## A table of crystals of space group I-4m2 with their effective hole mass, minimum optical phonon frequency and density

For this exercise, the effective hole mass, minimum optical phonon frequency and density of 9 crystals of space group I-4m2 were calculated with PBEsol, using VASP 6.6.1, and collected in the table below.

```
crystal    hole mass (mₑ)  min. optical phonon at Γ (cm⁻¹)  density (g/cm³)
TiSi2C3              0.71                              210             3.46
AlGa2N3              0.46                              172             5.21
Sc2H2C               0.54                              158             2.06
LuNbSi2O8            2.33                              121             5.83
Ti2SiGeO8            2.00                              120             4.45
ZrHfGe2O8            2.33                               98             6.47
Lu2H2C               0.47                               85             6.27
Cd5TeSe4             0.12                               30             5.68
ScAlIn2N4            0.81                             -164             6.57
```

Reading down the column, we found the highest density for ScAlIn2N4 (6.57 g/cm³) and the lowest density for Sc2H2C (2.06 g/cm³). When the crystals were compared by minimum optical phonon frequency and by density, a higher minimum optical phonon frequency was mostly matched by a lower density.

One exception was ZrHfGe2O8. Its minimum optical phonon frequency of 98 cm⁻¹ was higher than the 30 cm⁻¹ of Cd5TeSe4, but its density of 6.47 g/cm³ was higher than the 5.68 g/cm³ of Cd5TeSe4. We split the table into the 3 crystals that contain carbon and the others. The mean density was 3.93 g/cm³ for the first group and 5.70 g/cm³ for the second. The negative entries in the table were imaginary frequencies written as negative numbers. They showed that the structure was not stable in this form. Whether all of these crystals can actually be made was not settled by the calculations, and some of them exist only on paper.